## Distance to the site's neighbours and change in volume per atom of point defects in crystals that contain nitrogen

I ran PBEsol calculations in the unnamed plane-wave code for 16 point defects in crystals that contain nitrogen, and the table gives the resulting distance to the site's neighbours and change in volume per atom.

| crystal | crystal structure | defect | mean distance to neighbours (Å) | change in volume (%) |
|---|---|---|---|---|
| Cu8AgN3 | Cmmm | Pb-doped, cell of 24 atoms | 2.58 | 4.8 |
| Sc5InN6 | C2/m | S-doped, cell of 24 atoms | 2.43 | 4.1 |
| YN | rock salt | Si-doped, cell of 54 atoms | 2.63 | 2.0 |
| Zr5HfN6 | C2/m | 8.33% F | 2.42 | 1.3 |
| GaAlN2 | P3m1 | 8.33% Ti | 1.98 | 0.9 |
| Zr3NbN4 | Cmmm | C-doped, cell of 32 atoms | 2.25 | 0.5 |
| TiVMo2N4 | P-3m1 | 6.25% O | 2.17 | 0.3 |
| NbN | WC type | C-doped, cell of 36 atoms | 2.22 | 0.2 |
| Hf2Ti3CN4 | R-3m | W-doped, cell of 40 atoms | 2.16 | 0.2 |
| Sc4AlN5 | I4/m | O-doped, cell of 30 atoms | 2.25 | −0.3 |
| Ta4NbN5 | P-6m2 | Mo-doped, cell of 40 atoms | 2.20 | −0.4 |
| Ti2N | I4_1/amd | 5% V | 2.00 | −0.8 |
| HfN | rock salt | 12.5% Mn | 2.28 | −0.9 |
| Sc2Ga5InN8 | P-42m | Zn-doped, cell of 32 atoms | 2.02 | −1.2 |
| Sc2Al2InN5 | R3m | Ge-doped, cell of 40 atoms | 2.12 | −1.3 |
| Al5In3N8 | Pm | Ge-doped, cell of 32 atoms | 1.92 | −1.4 |

- The change in volume per atom ranged from −1.4 % for Ge-doped Al5In3N8 up to 4.8 % for Pb-doped Cu8AgN3.
- Crystals with a larger change in volume per atom mostly had a larger distance to the site's neighbours as well.
- One exception was GaAlN2 with 8.33% Ti: its change in volume per atom was larger than that of HfN with 12.5% Mn (0.9 % against −0.9 %), yet its distance to the site's neighbours was smaller (1.98 Å against 2.28 Å).